### Crystals of three elements: shear modulus and density

Below are the shear modulus and density of 20 crystals of three elements. They were calculated with PBE. The program was the unnamed code.

| crystal | structure | shear modulus (GPa) | density (g/cm³) |
|---|---|---|---|
| La4Mg3Zn | Im-3m | 21.54 | 4.8 |
| Si3Ge3N8 | R-3m | 200.89 | 5.3 |
| InB3N4 | P3m1 | 140.21 | 5.2 |
| LiGaO2 | R-3m | 72.49 | 4.9 |
| Cu3Se2S | Cmcm | 21.83 | 5.5 |
| Ge4Se3S | Pm-3m | 45.52 | 5.3 |
| SiGe5N8 | I-4 | 106.29 | 5.3 |
| Sn2Se3S | R-3m | 20.37 | 5.1 |
| Zr2CN | P4/mmm | 173.88 | 6.9 |
| TiBeCo2 | Heusler | 105.06 | 6.7 |
| AlGa4As5 | I-4m2 | 40.58 | 4.8 |
| YScCu2 | P4/mmm | 35.34 | 5.6 |
| Li3Ag3Sn2 | Pmm2 | 24.95 | 6.6 |
| Li2CdPt | F-43m | 11.71 | 8.2 |
| Mo2P3F3 | Cmmm | 40.30 | 3.4 |
| TaW3Si8 | I4/mmm | 163.36 | 9.5 |
| ZrTi5N6 | C2/m | 174.23 | 5.7 |
| Ga4P3N | R3m | 44.17 | 4.3 |
| TaAgO3 | Cmcm | 12.39 | 6.3 |
| Al2SbP | R3m | 35.68 | 3.4 |

The highest shear modulus belongs to Si3Ge3N8. The lowest shear modulus belongs to Li2CdPt. Sorting these crystals by shear modulus gives no clear pattern in the density. The 3 crystals that contain silicon have a mean shear modulus of 156.85 GPa. The remaining crystals have a mean of 60.01 GPa.